The table below gives calculated densities for 10 crystals that contain arsenic, obtained with PBE as implemented in VASP. Mean atomic mass depends only on the formula, so it is listed as given rather than computed.

<table>
<tr><th>crystal</th><th>mean atomic mass (u)</th><th>density (g/cm³)</th></tr>
<tr><td>Ga5As2P2N (Pm)</td><td>57.44</td><td>4.8</td></tr>
<tr><td>Ca4Cd4As3PCl4 (P-6m2)</td><td>62.97</td><td>3.6</td></tr>
<tr><td>In7As2P5 (R3m)</td><td>79.18</td><td>4.8</td></tr>
<tr><td>NiOs3Sb3As5 (Pm)</td><td>114.11</td><td>10.0</td></tr>
<tr><td>Sc3B5As8 (Pm)</td><td>49.27</td><td>4.6</td></tr>
<tr><td>Ga3In3Sb4As2 (Cm)</td><td>99.21</td><td>5.3</td></tr>
<tr><td>Ga3SbAs2 (I-4m2)</td><td>80.13</td><td>5.2</td></tr>
<tr><td>Nb2AsP (Pc)</td><td>72.93</td><td>7.2</td></tr>
<tr><td>Ga5As4N (R3m)</td><td>66.23</td><td>5.2</td></tr>
<tr><td>FeBiAsS (P4/nmm)</td><td>92.95</td><td>7.2</td></tr>
</table>

The highest density in the table belongs to NiOs3Sb3As5 (10.0 g/cm³), and the lowest to Ca4Cd4As3PCl4 (3.6 g/cm³). In most cases, the entries with a higher mean atomic mass are also those with a higher density. One counter-example is In7As2P5, whose mean atomic mass of 79.18 u is higher than the 66.23 u of Ga5As4N. Even so, its density is lower, at 4.8 g/cm³ compared with 5.2 g/cm³. In7As2P5 is less dense than Ga5As4N although its atoms are heavier, because they take up more room: 27.34 Å³ per atom against 21.34 Å³. With PBE, volumes generally come out slightly above measured values, and densities slightly below.